For 16 crystals that contain barium we computed the Poisson's ratio, formation energy, Young's modulus and effective hole mass at the PBEsol level in GPAW. The results are given in the following table.

\begin{tabular}{lrrrrr}
\hline
crystal & structure & Poisson's ratio & formation energy (eV/atom) & Young's modulus (GPa) & hole mass (mₑ) \\
\hline
Ba3Si2 & P4\_32\_12 & 0.2762 & -0.4119 & 45.2 & 0.976 \\
BaLiAs & P6\_3/mmc & 0.1999 & -0.9830 & 69.8 & 0.179 \\
Ba2TeS5 & Cmm2 & 0.2198 & -1.1360 & 68.8 & 0.696 \\
Ba3GeSe4 & P4/mmm & 0.2709 & -1.4697 & 58.4 & 0.514 \\
BaNa2S2 & P-3m1 & 0.2572 & -1.4965 & 54.0 & 0.918 \\
Ba3GeS4 & Pm-3m & 0.2776 & -1.5212 & 65.8 & 0.542 \\
Ba2SnS3 & P-3m1 & 0.2830 & -1.5287 & 65.9 & 1.571 \\
BaCdC2O6 & R-3m & 0.3589 & -1.8295 & 62.6 & 1.950 \\
Ba4TeSe3 & Pm-3m & 0.2584 & -1.9472 & 54.0 & 0.388 \\
Ba2SrSO6 & Fm-3m & 0.2763 & -2.2696 & 168.4 & 1.939 \\
Ba3SeO2 & P-3m1 & 0.2872 & -2.2771 & 75.8 & 0.694 \\
BaSrMo2O8 & I-4 & 0.3121 & -2.5882 & 75.7 & 2.737 \\
BaZr2PbO6 & Pmm2 & 0.2861 & -2.9573 & 184.5 & 0.694 \\
BaTiO3 & cubic perovskite & 0.2331 & -3.1830 & 288.4 & 1.099 \\
BaSrTi2O6 & Fm-3m & 0.2360 & -3.2024 & 290.1 & 1.112 \\
BaSrHfTiO6 & F-43m & 0.2502 & -3.2928 & 266.7 & 1.180 \\
\hline
\end{tabular}

Of all the crystals listed, BaSrTi2O6 has the highest Young's modulus at 290.1 GPa, while Ba3Si2 has the lowest at 45.2 GPa. As a rule of thumb for this table, the higher the formation energy, the lower the Young's modulus, although the trend is not strict. The trend does not hold for BaLiAs and Ba4TeSe3. The formation energy is -0.9830 eV/atom for BaLiAs and -1.9472 eV/atom for Ba4TeSe3, while the Young's modulus is 69.8 GPa for BaLiAs, which is higher than the 54.0 GPa of Ba4TeSe3.